**Results for crystals of space group P4/mmm: densities of states near the Fermi level**

We calculate the densities of states near the Fermi level of 14 crystals of space group P4/mmm with PBE, using GPAW, and collect the values in the table below. The calculations start from crystal structures relaxed with PBEsol. The formula fixes the mean atomic mass, so this column does not depend on the calculations.

```json
[
  {"crystal": "CoNiSi4", "DOS within 0.2 eV of the Fermi level (states/eV per atom)": 0.19, "mean atomic mass (u)": 38.3},
  {"crystal": "Al3GaNi4", "DOS within 0.2 eV of the Fermi level (states/eV per atom)": 0.42, "mean atomic mass (u)": 48.2},
  {"crystal": "AlInCo6N2", "DOS within 0.2 eV of the Fermi level (states/eV per atom)": 0.71, "mean atomic mass (u)": 52.3},
  {"crystal": "Sc6GaBiC2", "DOS within 0.2 eV of the Fermi level (states/eV per atom)": 0.50, "mean atomic mass (u)": 57.2},
  {"crystal": "Sc2V2NiAg", "DOS within 0.2 eV of the Fermi level (states/eV per atom)": 1.03, "mean atomic mass (u)": 59.7},
  {"crystal": "HfTiN2", "DOS within 0.2 eV of the Fermi level (states/eV per atom)": 0.39, "mean atomic mass (u)": 63.6},
  {"crystal": "MgIn", "DOS within 0.2 eV of the Fermi level (states/eV per atom)": 0.39, "mean atomic mass (u)": 69.6},
  {"crystal": "NaLaTi2Se6", "DOS within 0.2 eV of the Fermi level (states/eV per atom)": 0.33, "mean atomic mass (u)": 73.1},
  {"crystal": "Sc2V2NiAu", "DOS within 0.2 eV of the Fermi level (states/eV per atom)": 1.02, "mean atomic mass (u)": 74.6},
  {"crystal": "NbWC2", "DOS within 0.2 eV of the Fermi level (states/eV per atom)": 0.40, "mean atomic mass (u)": 75.2},
  {"crystal": "FeNi6Pt", "DOS within 0.2 eV of the Fermi level (states/eV per atom)": 1.19, "mean atomic mass (u)": 75.4},
  {"crystal": "Ga2NiPt", "DOS within 0.2 eV of the Fermi level (states/eV per atom)": 0.45, "mean atomic mass (u)": 98.3},
  {"crystal": "Co2AgIr", "DOS within 0.2 eV of the Fermi level (states/eV per atom)": 1.11, "mean atomic mass (u)": 104.5},
  {"crystal": "Tl4NiPtH4", "DOS within 0.2 eV of the Fermi level (states/eV per atom)": 0.22, "mean atomic mass (u)": 107.5}
]
```

FeNi6Pt has the highest density of states near the Fermi level in the table, 1.19 states/eV per atom, and CoNiSi4 has the lowest, 0.19 states/eV per atom. Comparing the mean atomic mass with the density of states near the Fermi level, we see no consistent pattern in this table. Averaged over the 3 crystals that contain scandium, the density of states near the Fermi level is 0.85 states/eV per atom, compared with 0.53 states/eV per atom for the rest.